Using GPAW 26.7.0 with PBE, we computed change in volume per atom and distance to the site's neighbours for 15 point defects in crystals that contain germanium. The values follow.

| crystal | crystal structure | defect | change in volume (%) | mean distance to neighbours (Å) |
|---|---|---|---|---|
| SiGe5 | Imm2 | 11.1% B | −1.62 | 2.17 |
| SiGe5N8 | I-4 | 20% Bi | 10.37 | 2.13 |
| SiGe7 | Amm2 | B-doped, cell of 32 atoms | −3.55 | 2.16 |
| Ge2TeS | Pm | 25% Sb | −3.55 | 2.91 |
| Si5Ge8Sn3 | Pmm2 | V-doped, cell of 32 atoms | 0.43 | 2.48 |
| SiGe | Imm2 | Bi-doped, −1.2% biaxial strain in the (110) plane, cell of 32 atoms | 1.67 | 2.66 |
| SiGe2Sn | P3m1 | Al-doped, cell of 36 atoms | 0.25 | 2.54 |
| SiGe3 | P3m1 | Ga-doped, cell of 32 atoms | 0.16 | 2.44 |
| Ge | diamond | Al-doped, cell of 32 atoms | 0.16 | 2.49 |
| Si5Ge3 | Cmm2 | 2.5% Ga | 0.31 | 2.45 |
| Si14GeSn | P-42m | Al-doped, cell of 32 atoms | 0.78 | 2.46 |
| Si3Ge | P3m1 | As-doped, cell of 48 atoms | 0.16 | 2.47 |
| Si7Ge3 | Cm | 16.7% In | 2.10 | 2.60 |
| ZrHfGe2S2 | P4mm | 12.5% Si | −0.60 | 2.69 |
| Si5Ge | Imm2 | Ga-doped, cell of 30 atoms | 0.19 | 2.43 |

SiGe5N8 with 20% Bi and B-doped SiGe7 have nearly the same distance to the site's neighbours (2.13 Å, 2.16 Å) but clearly different changes in volume per atom (10.37 %, −3.55 %). Across these crystals, the distance to the site's neighbours says little about the change in volume per atom.